Calculations with UPET at the PET-MAD-S 1.6 level have now been completed for 9 crystals of space group Pm, and the table gives their volume per atom, density and formation energy. Only the mean atomic mass does not come from the calculations, since it follows directly from the formula.

<table>
<tr><th>crystal</th><th>volume per atom (Å³)</th><th>density (g/cm³)</th><th>mean atomic mass (u)</th><th>formation energy (eV/atom)</th></tr>
<tr><td>Si2C</td><td>13.25</td><td>2.85</td><td>22.73</td><td>0.523</td></tr>
<tr><td>LiAg5Ge2</td><td>16.86</td><td>8.51</td><td>86.44</td><td>0.020</td></tr>
<tr><td>Al5InSb5As</td><td>29.27</td><td>4.41</td><td>77.79</td><td>-0.294</td></tr>
<tr><td>AlGa2InSbAs3</td><td>25.68</td><td>5.07</td><td>78.47</td><td>-0.387</td></tr>
<tr><td>AlIn3N4</td><td>14.12</td><td>6.28</td><td>53.43</td><td>-0.443</td></tr>
<tr><td>Al2GaIn3As4P2</td><td>24.69</td><td>4.65</td><td>69.15</td><td>-0.457</td></tr>
<tr><td>Ga5InN6</td><td>12.03</td><td>6.30</td><td>45.62</td><td>-0.544</td></tr>
<tr><td>ZnCd3Te4</td><td>33.42</td><td>5.67</td><td>114.13</td><td>-0.574</td></tr>
<tr><td>Sc3GaN4</td><td>12.79</td><td>4.23</td><td>32.58</td><td>-1.649</td></tr>
</table>

Among these crystals, ZnCd3Te4 has the largest volume per atom (33.42 Å³) and Ga5InN6 the smallest (12.03 Å³). With some exceptions, the crystals whose mean atomic mass is higher also show a larger volume per atom. Against this trend, LiAg5Ge2 has a higher mean atomic mass than Al5InSb5As (86.44 u and 77.79 u), but its volume per atom of 16.86 Å³ is smaller than the 29.27 Å³ of Al5InSb5As. One more exception appears for Ga5InN6 and Si2C. Even though Ga5InN6 has the higher mean atomic mass, 45.62 u versus 22.73 u for Si2C, the volume per atom of Ga5InN6 is smaller, with 12.03 Å³ versus 13.25 Å³. Whether each of these crystals can actually be made is not shown by such calculations. Some of them exist only on paper.